Density and volume per atom for a set of crystals that contain tantalum

Below are density and volume per atom for 9 crystals that contain tantalum, as obtained from calculations with PBEsol in GPAW. The mean atomic mass is not a calculated result. It follows from the chemical formula.

```
crystal       structure  mean atomic mass (u)  density (g/cm³)  volume per atom (Å³)
Lu2TaNbO8            P2                 62.65             8.90                  11.7
TaNbMo6          P4/mmm                106.19            11.16                  15.8
TaNbCr4           F-43m                 80.31             9.89                  13.5
HfTa2PbSe8           Cm                114.95             6.82                  28.0
TaAs        zinc blende                127.94             8.99                  23.6
TaW4               R-3m                183.26            19.01                  16.0
SrTaNO2          I4/mcm                 62.91             8.13                  12.8
Ta2Nb3Mo          P-3m1                122.76            11.92                  17.1
TaNbCo6          P4/mmm                 78.43            11.22                  11.6
```

Of all entries, HfTa2PbSe8 shows the largest volume per atom (28.0 Å³) and TaNbCo6 the smallest (11.6 Å³). Crystals with a larger volume per atom tend to have a higher mean atomic mass as well. The tendency does not hold for HfTa2PbSe8 compared with TaW4. With volume per atom values of 28.0 Å³ and 16.0 Å³, their mean atomic masses are 114.95 u and 183.26 u, so the mean atomic mass of HfTa2PbSe8 is lower. TaNbMo6 and TaW4 are nearly matched in volume per atom, at 15.8 Å³ and 16.0 Å³. Their mean atomic mass values, 106.19 u and 183.26 u, are not. Of the crystals listed, 5 contain niobium. Their mean volume per atom is 13.9 Å³, against 20.1 Å³ for the others.

The results do not address whether each crystal can be made. Not all of them have been made, and some exist only on paper.